## Survey of lattice parameter c and volume per atom across crystals of space group P-62m that contain silicon

For each of 12 crystals of space group P-62m that contain silicon, the lattice parameter c and volume per atom given in the table were obtained from HSE06 calculations carried out with the unnamed code.

```
crystal      c (Å)  volume per atom (Å³)
Zr3Ti3SiGe2  3.760                 17.78
ZrTiSi       3.697                 17.41
ZrRuSi       3.664                 15.67
Ti3Ta3SiGe2  3.598                 15.94
Pt2Si        3.585                 14.40
TiTaSi       3.553                 15.55
Ti6Si2Ge     3.455                 15.67
Ta6Si2Ge     3.405                 16.45
NbMoSi       3.316                 15.16
TaMoSi       3.299                 15.11
Mo6Si2Ge     3.161                 14.60
Cu2Si        2.655                 12.40
```

Zr3Ti3SiGe2 shows the largest volume per atom in the set, 17.78 Å³, while the smallest volume per atom, 12.40 Å³, is found for Cu2Si. In the majority of cases, the crystals of larger lattice parameter c are also those of larger volume per atom. An exception is Pt2Si. Its lattice parameter c (3.585 Å) is larger than that of Ta6Si2Ge (3.405 Å), yet its volume per atom, 14.40 Å³, is smaller than the 16.45 Å³ of Ta6Si2Ge. Crystals that contain zirconium, 3 in number, show a mean volume per atom of 16.95 Å³, while the others show 15.03 Å³.